For this exercise, the mean nearest-neighbour distance, band gap and surface energy of 12 films that contain oxygen were calculated with PBEsol, using the unnamed code, and collected in the table below.

```
crystal,crystal structure,film,mean nearest-neighbour distance (Å),band gap (eV),surface energy (J/m²)
SnSiO4(100),I-4,13.1 Å,1.689,2.5,0.7
NbVO5(010),Cm,9.2 Å,1.739,1.7,0.6
La2MgMnO6(11-20),R-3,8.2 Å,1.970,1.2,1.2
SbO2(001),C2/c,11.8 Å,1.973,0.0,1.2
SrNiO3(10-10),P6_3mc,13.9 Å,1.998,1.0,0.6
AuO(110),P2_1/c,14.0 Å,2.002,0.0,1.0
CaSnO3(10-11),R-3,9.1 Å,2.061,2.2,1.3
Sr2AlO4(001),I4/mmm,12.4 Å,2.084,0.0,0.6
BaSrZn2S2O2(010),Amm2,7.7 Å,2.184,2.0,0.8
Ba2IrO4(100),I4/mmm,6.0 Å,2.209,0.0,1.0
Y2O3(0001),P-3m1,11.6 Å,2.260,4.2,0.9
ThSO(100),P4/nmm,9.8 Å,2.488,1.7,1.2
```

The surface energy did not follow the mean nearest-neighbour distance in any clear way here. Nearly equal mean nearest-neighbour distances did not mean similar surface energies: SbO2(001) and SrNiO3(10-10), at 1.973 Å and 1.998 Å, had surface energies of 1.2 J/m² and 0.6 J/m².